For 9 crystals of space group C2/m, the table gives the density and mean nearest-neighbour distance as calculated with r2SCAN in VASP. Mean atomic masses are obtained from the formulas, independently of any calculation.

```json
[
  {"crystal": "KCO2", "density (g/cm³)": 2.29, "mean nearest-neighbour distance (Å)": 1.630, "mean atomic mass (u)": 20.78},
  {"crystal": "Li2VMoO4", "density (g/cm³)": 5.41, "mean nearest-neighbour distance (Å)": 2.030, "mean atomic mass (u)": 28.10},
  {"crystal": "YSc2Al2N5", "density (g/cm³)": 4.61, "mean nearest-neighbour distance (Å)": 2.135, "mean atomic mass (u)": 30.28},
  {"crystal": "S", "density (g/cm³)": 2.71, "mean nearest-neighbour distance (Å)": 2.252, "mean atomic mass (u)": 32.06},
  {"crystal": "TiAl6Mo", "density (g/cm³)": 4.19, "mean nearest-neighbour distance (Å)": 2.679, "mean atomic mass (u)": 38.21},
  {"crystal": "Co2NiRuSi8", "density (g/cm³)": 5.28, "mean nearest-neighbour distance (Å)": 2.305, "mean atomic mass (u)": 41.86},
  {"crystal": "Al3Cu4", "density (g/cm³)": 6.21, "mean nearest-neighbour distance (Å)": 2.537, "mean atomic mass (u)": 47.88},
  {"crystal": "Sn5PbS6", "density (g/cm³)": 5.53, "mean nearest-neighbour distance (Å)": 2.864, "mean atomic mass (u)": 82.76},
  {"crystal": "Te", "density (g/cm³)": 6.48, "mean nearest-neighbour distance (Å)": 3.057, "mean atomic mass (u)": 127.60}
]
```

- The largest mean nearest-neighbour distance belongs to Te (3.057 Å), the smallest mean nearest-neighbour distance to KCO2 (1.630 Å).
- In most cases, a crystal whose mean nearest-neighbour distance is larger also has a higher mean atomic mass.
- An exception: TiAl6Mo, with a larger mean nearest-neighbour distance than Co2NiRuSi8 (2.679 Å against 2.305 Å), has a mean atomic mass of 38.21 u, which is lower than the 41.86 u of Co2NiRuSi8.